Calculated work function, mean nearest-neighbour distance and surface energy are given for 11 films that contain tungsten. The calculations were done with PBEsol in VASP.

| crystal | crystal structure | film | work function (eV) | mean nearest-neighbour distance (Å) | surface energy (J/m²) |
|---|---|---|---|---|---|
| TaWSi(010) | Ima2 | 9.0 Å | 4.1 | 2.5342 | 3.26 |
| AlWMo(100) | I4mm | 4.8 Å | 4.0 | 2.5673 | 3.14 |
| TaWMo2(110) | Heusler | 4.5 Å | 4.5 | 2.5835 | 3.12 |
| WSi2(001) | I4/mmm | 7.8 Å | 4.6 | 2.5483 | 2.75 |
| VWSi4(010) | Cmmm | 15.6 Å | 4.4 | 2.5278 | 2.60 |
| WMoSi4(101) | P4/mmm | 5.9 Å | 5.0 | 2.5277 | 2.54 |
| WN(11-20) | WC type | 10.0 Å | 4.5 | 2.1373 | 2.03 |
| WP2(010) | Cmc2_1 | 22.3 Å | 4.9 | 2.2698 | 1.70 |
| TaWO4(100) | Cmmm | 7.0 Å | 5.0 | 1.9580 | 1.50 |
| AlWN2(11-20) | P3m1 | 8.9 Å | 3.7 | 1.8794 | 1.50 |
| WSO(100) | Cmmm | 13.8 Å | 4.8 | 2.0849 | 0.93 |

Of all entries, the mean nearest-neighbour distance of TaWMo2(110) is largest (2.5835 Å). That of AlWN2(11-20) is smallest (1.8794 Å). When the crystals are compared, a larger mean nearest-neighbour distance is usually matched by a higher surface energy. TaWMo2(110) is an exception. Its mean nearest-neighbour distance is larger than that of TaWSi(010) (2.5835 Å against 2.5342 Å). Yet its surface energy, 3.12 J/m², is lower than that of TaWSi(010), 3.26 J/m².